## Results for crystals of space group Pm that contain carbon: lattice parameter b, density and mean nearest-neighbour distance

For 6 crystals of space group Pm that contain carbon, lattice parameter b, density and mean nearest-neighbour distance were calculated with PET-OMAD-S using UPET 0.3.1. The results are given below.

```
crystal      b (Å)  density (g/cm³)  mean nearest-neighbour distance (Å)
ZrSi5Ge3C3    3.03            4.387                                2.054
Si5C3         3.14            2.962                                1.822
Hf3Si5Ge4C4   3.16            7.213                                2.105
Zr3Si5Ge4C4   3.22            5.275                                2.104
Sn3C          3.45            6.255                                2.327
Si4Ge3C       3.68            3.926                                2.190
```

On the whole, lattice parameter b follows mean nearest-neighbour distance. Entries with a larger mean nearest-neighbour distance mostly show a larger lattice parameter b. ZrSi5Ge3C3 and Si5C3 deviate from this tendency. ZrSi5Ge3C3 has the larger mean nearest-neighbour distance of the two (2.054 Å against 1.822 Å), yet its lattice parameter b is smaller than that of Si5C3 (3.03 Å against 3.14 Å). The largest lattice parameter b in the table belongs to Si4Ge3C (3.68 Å), the smallest to ZrSi5Ge3C3 (3.03 Å).